Mean nearest-neighbour distance and density for a set of crystals of space group Pa-3

For 9 crystals of space group Pa-3, we calculated the mean nearest-neighbour distance and density using r2SCAN as implemented in VASP, and the results are collected here. The mean atomic mass comes from the formula alone and needs no calculation.

| crystal | mean nearest-neighbour distance (Å) | mean atomic mass (u) | density (g/cm³) |
|---|---|---|---|
| SiS2 | 2.3404 | 30.74 | 3.267 |
| PbO2 | 2.1956 | 79.73 | 10.217 |
| RuS2 | 2.2405 | 55.06 | 6.148 |
| PdSb2 | 2.7022 | 116.65 | 8.373 |
| RuSe2 | 2.4797 | 86.34 | 8.080 |
| RuO2 | 1.9830 | 44.36 | 7.777 |
| WAs2 | 2.5676 | 111.23 | 9.356 |
| CdP2 | 2.2666 | 58.12 | 4.486 |
| RuTe2 | 2.6666 | 118.76 | 8.861 |

As a general tendency, the mean atomic mass is higher in crystals whose mean nearest-neighbour distance is larger. Compare SiS2 and PbO2: the mean nearest-neighbour distance is larger for SiS2 (2.3404 Å against 2.1956 Å), while the mean atomic mass of SiS2 is lower (30.74 u against 79.73 u).